Calculated Poisson's ratio and Young's modulus of crystals of space group I-42d

Below are 6 crystals of space group I-42d with their Poisson's ratio and Young's modulus. All values are calculated, with PBE in VASP 6.6.1.

```
crystal  Poisson's ratio  Young's modulus (GPa)
LiInSe2           0.3039                     36
LiInTe2           0.3032                     28
LiInS2            0.3020                     44
BeSiAs2           0.1996                    138
SiPbC2            0.1977                    259
GeSiC2            0.1636                    387
```

The Poisson's ratio ranges from 0.1636 for GeSiC2 to 0.3039 for LiInSe2. Crystals with a higher Poisson's ratio mostly have a lower Young's modulus. One deviation concerns LiInSe2 and LiInTe2: with 0.3039 against 0.3032, LiInSe2 has the higher Poisson's ratio, yet its Young's modulus, 36 GPa, is higher than the 28 GPa of LiInTe2. In the series LiInS2 0.3020, LiInSe2 0.3039, LiInTe2 0.3032, only one element changes, but the Poisson's ratio neither rises nor falls all the way.